**Overview of crystals of space group P-62m that contain nitrogen with calculated density and lattice parameter a**

The values in this table come from PBE calculations in CP2K 2026.2 and cover the density and lattice parameter a of 7 crystals of space group P-62m that contain nitrogen.

| crystal | density (g/cm³) | a (Å) |
|---|---|---|
| Ta2VN3 | 11.605 | 5.1132 |
| Ta2CrN3 | 11.677 | 5.0943 |
| Ta2NbN3 | 12.063 | 5.2149 |
| Ta2WN3 | 14.496 | 5.1810 |
| TaN | 14.234 | 5.2023 |
| Re3S3N2 | 11.044 | 6.6256 |
| Ta4Ru2C3N3 | 12.876 | 5.1121 |

Of all entries, Ta2WN3 reaches the highest density (14.496 g/cm³), while Re3S3N2 shows the lowest (11.044 g/cm³). In this table, the lattice parameter a and the density show no clear relation. Ta2NbN3 and Ta2WN3 have nearly the same lattice parameter a (5.2149 Å and 5.1810 Å) but clearly different values of the density (12.063 g/cm³ and 14.496 g/cm³).